## Calculated outward shift of the neighbours and maximum shift of a host atom for point defects in crystals that contain silicon

For 8 point defects in crystals that contain silicon we calculated the outward shift of the neighbours and maximum shift of a host atom with PBE, using VASP 6.6.1, and the results are collected in the table below.

```
crystal    crystal structure                                                                        defect  mean outward shift of neighbours (Å)  max. shift of a host atom (Å)
SiGe2Sn                   Cm                             Ge-on-Si antisite (site 3 of 3), cell of 24 atoms                                  0.05                            0.0
TiPtSi                 I-4m2  Pt-on-Ti antisite, −0.8% biaxial strain in the (001) plane, cell of 24 atoms                                  0.06                            0.1
TaW2MoSi8               P2/m               Si vacancy (next to 1 Mo, 5 Si, 2 Ta and 2 W), cell of 23 atoms                                  0.00                            0.1
VNiSi           half-Heusler                                            Ni-on-V antisite, cell of 24 atoms                                  0.10                            0.1
Ca3LaSi8               P-4m2                                    Ca vacancy (site 2 of 2), cell of 23 atoms                                 -0.04                            0.2
Si7Sn                    R3m                             Sn-on-Si antisite (site 4 of 7), cell of 32 atoms                                  0.15                            0.2
Si3GeO8                 C2/m                                    Si vacancy (site 1 of 2), cell of 35 atoms                                  0.14                            0.2
Si2Ge3Sn                Imm2                          Ge vacancy (next to 2 Ge and 2 Sn), cell of 29 atoms                                 -0.37                            0.5
```

Sorting the crystals by maximum shift of a host atom gives no clear ordering of the outward shift of the neighbours. The outward shift of the neighbours is largest for the Sn-on-Si antisite in Si7Sn (0.15 Å) and smallest for the Ge vacancy in Si2Ge3Sn (-0.37 Å).